For 13 crystals of two elements, the mean nearest-neighbour distance and formation energy were calculated with PBEsol in GPAW. The values are given below. The column of mean atomic mass was obtained from the formula alone.

| crystal | structure | mean atomic mass (u) | mean nearest-neighbour distance (Å) | formation energy (eV/atom) |
|---|---|---|---|---|
| LiNi | CsCl type | 32.8 | 2.417 | 0.245 |
| MgZn2 | Cmcm | 51.7 | 2.655 | -0.048 |
| Rh3Ru7 | P3m1 | 101.6 | 2.617 | -0.001 |
| Si5Ge7 | P3m1 | 54.1 | 2.404 | 0.035 |
| SnPb | rock salt | 163.0 | 3.103 | 0.118 |
| TiBe12 | I4/mmm | 12.0 | 2.162 | -0.147 |
| CsC8 | P6/mmm | 25.4 | 1.634 | -0.094 |
| CoCu | C2/m | 61.2 | 2.417 | 0.141 |
| Hf2Cu3 | P4/nmm | 109.5 | 2.648 | -0.155 |
| Cu7Mo6 | R-3m | 78.5 | 2.466 | 0.182 |
| Ga3Ge | C2/m | 70.4 | 2.668 | 0.048 |
| Zn2Ge | cubic Laves | 67.8 | 2.722 | 0.173 |
| TaCo2 | P6_3/mmc | 99.6 | 2.476 | -0.258 |

The largest mean nearest-neighbour distance in the table is found for SnPb (3.103 Å), the smallest for CsC8 (1.634 Å). Where the mean nearest-neighbour distance is larger, the mean atomic mass is mostly higher too. Against the tendency, the mean atomic mass of MgZn2 is lower than that of Cu7Mo6 (51.7 u against 78.5 u), although MgZn2 has the larger mean nearest-neighbour distance (2.655 Å against 2.466 Å). The tendency is also not followed by Zn2Ge when compared with Rh3Ru7. Although a larger mean nearest-neighbour distance is recorded for Zn2Ge (2.722 Å, against 2.617 Å for Rh3Ru7), its mean atomic mass of 67.8 u is lower than that of Rh3Ru7, which is 101.6 u.